For 6 crystals that contain nickel, net spin moment per atom and formation energy were calculated with PBEsol in Quantum ESPRESSO 7.5 and are given in the table. Mean atomic masses were taken from the formulas and were not a result of the calculations.

\begin{tabular}{lrrrr}
\hline
crystal & structure & net moment per atom (μB) & mean atomic mass (u) & formation energy (eV/atom) \\
\hline
Ti2ZnNiO6 & R3 & 0.20 & 31.6 & -2.3051 \\
CoNiPd2O4 & P2/m & 0.11 & 49.3 & -0.8175 \\
Mn2Fe2CoNi & P4mm & 1.82 & 56.5 & 0.1207 \\
Co2NiCu & R3m & 0.94 & 60.0 & 0.0369 \\
Mn4Ga5Ni & P4/mmm & 0.95 & 62.7 & -0.1982 \\
Fe2NiPd & P4/mmm & 1.64 & 69.2 & -0.0347 \\
\hline
\end{tabular}

The highest formation energy was found for Mn2Fe2CoNi, at 0.1207 eV/atom. The lowest formation energy was that of Ti2ZnNiO6, at −2.3051 eV/atom. Where the net spin moment per atom was larger, the formation energy was mostly higher too. Against this tendency, Ti2ZnNiO6 had a larger net spin moment per atom than CoNiPd2O4 (0.20 μB and 0.11 μB) but a lower formation energy (−2.3051 eV/atom and −0.8175 eV/atom).